Calculated density, formation energy and density of states near the Fermi level for crystals that contain tantalum

For 19 crystals that contain tantalum we calculated the density, formation energy and density of states near the Fermi level with r2SCAN in the unnamed code, and the table collects the results. The mean atomic mass is just the formula's atomic masses averaged, so it is not an output of the calculations.

| crystal | structure | density (g/cm³) | formation energy (eV/atom) | mean atomic mass (u) | DOS within 0.2 eV of the Fermi level (states/eV per atom) |
|---|---|---|---|---|---|
| TaNbCoRu5 | Immm | 12.3 | -0.135 | 105 | 1.058 |
| TiTaNbC3 | Imm2 | 9.1 | -0.876 | 60 | 0.303 |
| Zr2HfTaN4 | P-6m2 | 10.8 | -1.711 | 75 | 0.354 |
| Ta2AlC | P6_3/mmc | 11.7 | -0.621 | 100 | 0.306 |
| TiTaRuW | F-43m | 13.7 | -0.118 | 128 | 0.532 |
| TiTa3C2 | P3m1 | 12.5 | -0.729 | 102 | 0.526 |
| TaNbCo6 | P-6m2 | 11.2 | -0.041 | 78 | 0.784 |
| Ta3Pd | Pm-3n | 15.6 | -0.165 | 162 | 1.006 |
| TaVGe | P4/nmm | 11.1 | -0.427 | 102 | 0.559 |
| Ta4BC | I422 | 15.6 | -0.384 | 124 | 0.443 |
| TiTaAlRh | P4mm | 9.4 | -0.484 | 90 | 0.624 |
| TaAl4W | P4/mmm | 8.3 | -0.033 | 79 | 0.709 |
| TaAl3Ru2 | P4mm | 8.9 | -0.615 | 77 | 0.330 |
| TaNbMo2 | Cmmm | 11.6 | -0.094 | 116 | 0.662 |
| TaVSe5 | I4mm | 4.0 | -0.287 | 90 | 0.638 |
| TaCo5 | C2/m | 11.2 | -0.001 | 79 | 0.807 |
| TaRe | Cmmm | 18.9 | -0.251 | 184 | 0.463 |
| Ba2TaBiO6 | P4/mmm | 8.0 | -2.599 | 76 | 0.088 |
| TiTaSi4 | Amm2 | 6.5 | -0.407 | 57 | 0.404 |

If you scan the formation energy column, the top value belongs to TaCo5 with -0.001 eV/atom and the bottom value to Ba2TaBiO6 with -2.599 eV/atom. As a rough pattern, crystals with a higher formation energy also tend to have a higher density of states near the Fermi level, though not every pair follows it.

One pair that breaks the pattern is TaAl4W and TaNbCoRu5. The formation energy of TaAl4W is -0.033 eV/atom and that of TaNbCoRu5 is -0.135 eV/atom, yet the density of states near the Fermi level of TaAl4W, 0.709 states/eV per atom, is lower than the 1.058 states/eV per atom of TaNbCoRu5. The same thing happens with TaRe and TiTaAlRh. TaRe has a higher formation energy than TiTaAlRh (-0.251 eV/atom versus -0.484 eV/atom), and still its density of states near the Fermi level is lower, 0.463 states/eV per atom compared with 0.624 states/eV per atom.